Results for crystals of space group I-4m2: minimum direct gaps

For 11 crystals of space group I-4m2, the table gives the minimum direct gaps. These are calculated values, obtained with HSEsol in VASP 6.6.1. Before these calculations, all structures had been relaxed with PBE. Unlike the other columns, the mean atomic mass is taken from the formula rather than calculated.

| crystal | mean atomic mass (u) | minimum direct gap (eV) |
|---|---|---|
| CO2 | 14.7 | 10.228 |
| In3SbP2 | 88.0 | 0.388 |
| Al3SbAs2 | 58.8 | 1.811 |
| Cd2HgTe2Se | 126.6 | 0.534 |
| YSc2InN4 | 43.7 | 1.792 |
| Si2Ge3Sn | 65.5 | 0.719 |
| ZrTiO4 | 33.8 | 3.872 |
| HfTiO4 | 48.4 | 3.940 |
| Li2TiPbO4 | 41.6 | 2.019 |
| Si2Ge | 42.9 | 1.132 |
| HfGeO4 | 52.5 | 4.844 |

The minimum direct gap and the mean atomic mass tend to move in opposite directions, so a larger minimum direct gap usually comes with a lower mean atomic mass. The trend does not hold for HfGeO4 and Li2TiPbO4. With 4.844 eV against 2.019 eV, HfGeO4 has the larger minimum direct gap, and still its mean atomic mass, at 52.5 u, is higher than that of Li2TiPbO4, at 41.6 u.

Of all the crystals listed, CO2 has the largest minimum direct gap (10.228 eV) and In3SbP2 the smallest (0.388 eV). Crystals that contain oxygen, 5 in this table, average 4.981 eV in minimum direct gap, while the others average 1.063 eV.